Band gap and electron affinity of sheets that contain selenium

The band gap and electron affinity shown here were calculated for 16 sheets that contain selenium with VASP 6.6.1 at the HSE06 level. All structures were taken from an earlier relaxation with r2SCAN.

| crystal | band gap (eV) | electron affinity (eV) |
|---|---|---|
| PtSnSe2S2 | 2.105 | 4.56 |
| Mo2SeS3 | 2.068 | 4.11 |
| Mo2TeSe2S | 1.871 | 3.80 |
| Mo2TeSe3 | 1.822 | 3.75 |
| Hf2SeS3 | 1.817 | 4.80 |
| MoTeSe | 1.649 | 3.74 |
| Hf2Se3S | 1.508 | 4.77 |
| TiSeS | 1.440 | 5.51 |
| Zr2Se3S | 1.411 | 4.93 |
| ZrSe2 | 1.288 | 4.90 |
| Bi2Sb4Se9 | 1.009 | 4.91 |
| Zr4TeSe3S4 | 0.984 | 5.03 |
| BiAs5Te7Se2 | 0.897 | 4.42 |
| Hf3SnSe2S6 | 0.896 | 5.86 |
| HfTiSe4 | 0.687 | 5.09 |
| In2Sb4Te3Se6 | 0.672 | 5.06 |

The largest electron affinity belongs to Hf3SnSe2S6 with 5.86 eV, the smallest electron affinity to MoTeSe with 3.74 eV. In general, the band gap decreases as the electron affinity increases, though not in every case. PtSnSe2S2 and MoTeSe go against this. PtSnSe2S2 has the larger electron affinity (4.56 eV against 3.74 eV), yet its band gap, 2.105 eV, is larger than that of MoTeSe, 1.649 eV. TiSeS and BiAs5Te7Se2 also run against the trend. The electron affinity of TiSeS is larger (5.51 eV against 4.42 eV), but the band gap of TiSeS, 1.440 eV, is larger than the 0.897 eV found for BiAs5Te7Se2. The mean electron affinity is 3.85 eV among the 4 crystals that contain molybdenum and 4.99 eV among the others.